The data set covers 16 crystals of space group Ibam. For each of them it gives the formation energy, net spin moment per atom and volume per atom, calculated with PBE+U using VASP.

| crystal | formation energy (eV/atom) | net moment per atom (μB) | volume per atom (Å³) |
|---|---|---|---|
| Gd2VC4 | -0.18 | 1.84 | 14.06 |
| EuIn6Ni7 | -0.20 | 0.51 | 17.12 |
| Gd2CoC4 | -0.21 | 2.09 | 13.47 |
| Gd2FeC4 | -0.23 | 2.00 | 13.45 |
| Eu2Mn2RuGe5 | -0.33 | 0.90 | 18.96 |
| Eu2Co3Ge5 | -0.40 | 1.32 | 17.41 |
| KEu2GaP2 | -0.54 | 2.33 | 27.18 |
| Gd2Co3Ge5 | -0.56 | 1.36 | 16.66 |
| Gd2Ni3Ge5 | -0.62 | 0.00 | 16.91 |
| NaEu2AlP2 | -0.63 | 0.00 | 26.00 |
| EuPd6Si6 | -0.63 | 0.54 | 15.98 |
| Cs2MnO2 | -1.55 | 0.00 | 24.93 |
| Rb2Li3NiO4 | -1.67 | 0.00 | 13.88 |
| Cs2Li3CoO4 | -1.78 | 0.00 | 15.31 |
| Eu2I2O | -2.42 | 2.80 | 32.32 |
| GdZr2F11 | -4.21 | 0.50 | 15.28 |

At the top end of the volume per atom range stands Eu2I2O with 32.32 Å³. The bottom end is Gd2FeC4 with 13.45 Å³. No clear connection between volume per atom and formation energy can be seen in these data. A mean volume per atom of 13.66 Å³ is found for the 3 crystals that contain carbon, and one of 19.84 Å³ for all others. With volume per atom values of 15.31 Å³ and 15.28 Å³, Cs2Li3CoO4 and GdZr2F11 are almost alike in this respect. Their formation energy, however, differs clearly, at -1.78 eV/atom and -4.21 eV/atom.

As with any set of calculations of this kind, it remains open whether every crystal can be made. Some are known only on paper.